### Calculated elastic constant C12, volume per atom and shear modulus of crystals that contain carbon

This memo reports the elastic constant C12, volume per atom and shear modulus of 6 crystals that contain carbon. All values were calculated with PBE+D3(BJ) using CP2K 2026.2.

```
crystal            C12 (GPa)  volume per atom (Å³)  shear modulus (GPa)
SnC (zinc blende)       83.1                16.352                88.36
GeSn4C3 (P-43m)         61.1                19.276                59.23
Ge3C (P3m1)             46.9                17.501                55.39
GeSn2C (P-4m2)          37.0                22.274                40.26
GePb4C3 (P-43m)         43.6                22.405                35.28
LaC2 (I4/mmm)           88.7                16.751                34.88
```

As a rule, though not without exceptions, the crystals with the larger volume per atom are those with the lower elastic constant C12. One exception is GeSn4C3, compared with Ge3C. Although the volume per atom of GeSn4C3 is larger (19.276 Å³ against 17.501 Å³), its elastic constant C12 (61.1 GPa) is higher than that of Ge3C (46.9 GPa). The highest elastic constant C12 in the table belongs to LaC2 (88.7 GPa). The lowest belongs to GeSn2C (37.0 GPa).